## Crystals of space group F-43m that contain gold compared by minimum optical phonon frequency and lattice parameter a

Calculations with SevenNet-l3i5 in SevenNet provide the minimum optical phonon frequency and lattice parameter a of the 8 crystals of space group F-43m that contain gold shown in the table below.

| crystal | min. optical phonon at Γ (cm⁻¹) | a (Å) |
|---|---|---|
| YCu4Au | 72 | 7.13 |
| LaCdCuAu | 36 | 7.08 |
| CaLiAlAu | 90 | 6.72 |
| Cu2AuSn | 65 | 6.42 |
| InCu2Au | 79 | 6.36 |
| Li2GaAu | 97 | 6.27 |
| GaNiCuAu | 113 | 6.06 |
| CoCu2Au | 108 | 5.98 |

The lattice parameter a and the minimum optical phonon frequency move in opposite directions in most cases, though not in every pair of crystals. YCu4Au departs from this tendency. Its lattice parameter a is larger than that of LaCdCuAu (7.13 Å against 7.08 Å), yet its minimum optical phonon frequency is higher (72 cm⁻¹ against 36 cm⁻¹). At the extremes of the table are YCu4Au, whose lattice parameter a of 7.13 Å is the largest lattice parameter a listed, and CoCu2Au, whose lattice parameter a of 5.98 Å is the smallest lattice parameter a.